The following table contains calculated maximum atomic spin moment, formation energy and volume per atom for 8 crystals that contain oxygen. The calculations used r2SCAN as implemented in the unnamed code. Values of the mean atomic mass were not calculated but follow from the composition stated in the formula.

\begin{tabular}{lrrrr}
\hline
crystal & max. spin moment of an atom (μB) & mean atomic mass (u) & formation energy (eV/atom) & volume per atom (Å³) \\
\hline
Ba2NbRuO6 (Fm-3m) & 0.632 & 56.46 & -2.6914 & 13.302 \\
GaCu4AsO8 (I-4m2) & 0.668 & 37.63 & -1.0793 & 10.907 \\
Y2NiO4 (I4/mmm) & 1.508 & 42.93 & -2.9161 & 11.866 \\
TiNi4SiO8 (F-43m) & 1.633 & 31.34 & -2.0221 & 9.793 \\
VSnO2 (R-3m) & 1.647 & 50.41 & -1.8754 & 13.518 \\
VAlO3 (cubic perovskite) & 2.083 & 25.18 & -2.1576 & 9.286 \\
Mg3VO4 (Pm-3m) & 2.152 & 23.48 & -2.7647 & 9.502 \\
SrEuCuO4 (I4mm) & 6.158 & 52.45 & -2.2286 & 12.594 \\
\hline
\end{tabular}

Among the crystals listed, the formation energy gives no clear indication of the maximum atomic spin moment. Of the crystals listed, GaCu4AsO8 has the highest formation energy (-1.0793 eV/atom) and Y2NiO4 the lowest (-2.9161 eV/atom).